This table reports calculated density of states near the Fermi level and Fermi velocity for 16 crystals that contain platinum. The calculations used LDA in FLEUR MaX-R8.1. The calculations used structures previously relaxed with r2SCAN. The mean atomic mass is not a result of the calculations but follows directly from the chemical formula.

```
crystal    structure  DOS within 0.2 eV of the Fermi level (states/eV per atom)  mean Fermi velocity (×10⁵ m/s)  mean atomic mass (u)
Pd3Pt          P-6m2                                                        2.2                             2.5                128.59
Pd3Pt     Cu3Au type                                                        2.0                             2.8                128.59
FeCoNiPt        P4mm                                                        1.1                             2.2                 92.14
CoPtMo2         P3m1                                                        1.1                             3.2                111.48
VPt             Pmma                                                        1.0                             3.1                123.01
PtPb       NiAs type                                                        0.5                             7.6                201.14
NbPt2         I4/mmm                                                        0.5                             4.6                161.02
PtGe       NiAs type                                                        0.5                             7.4                133.86
PtPbTeSe      P4/mmm                                                        0.4                             9.2                152.21
TiAlCuPt       F-43m                                                        0.4                             2.6                 83.37
PtSn       NiAs type                                                        0.4                             9.3                156.90
Zn3Pt          P-6m2                                                        0.4                             7.5                 97.81
ZnPtTeSe      P4/mmm                                                        0.4                             9.4                116.76
PtTeSe          P3m1                                                        0.3                             4.7                133.88
LiZn2Pt      Heusler                                                        0.3                            10.0                 83.20
Cu2AgPt       I4/mmm                                                        0.3                             8.7                107.51
```

The data show a tendency for the density of states near the Fermi level to be lower in crystals whose Fermi velocity is higher. The tendency does not hold for PtPb relative to TiAlCuPt: with 7.6 ×10⁵ m/s against 2.6 ×10⁵ m/s, PtPb has the higher Fermi velocity, but its density of states near the Fermi level of 0.5 states/eV per atom is higher than that of TiAlCuPt, 0.4 states/eV per atom.

Another exception is found in PtPbTeSe relative to PtTeSe: the Fermi velocity is higher for PtPbTeSe (9.2 ×10⁵ m/s versus 4.7 ×10⁵ m/s), whereas the density of states near the Fermi level is higher for PtPbTeSe (0.4 states/eV per atom versus 0.3 states/eV per atom). Separating the 3 crystals that contain zinc from the others gives mean Fermi velocity values of 9.0 ×10⁵ m/s and 5.2 ×10⁵ m/s, respectively.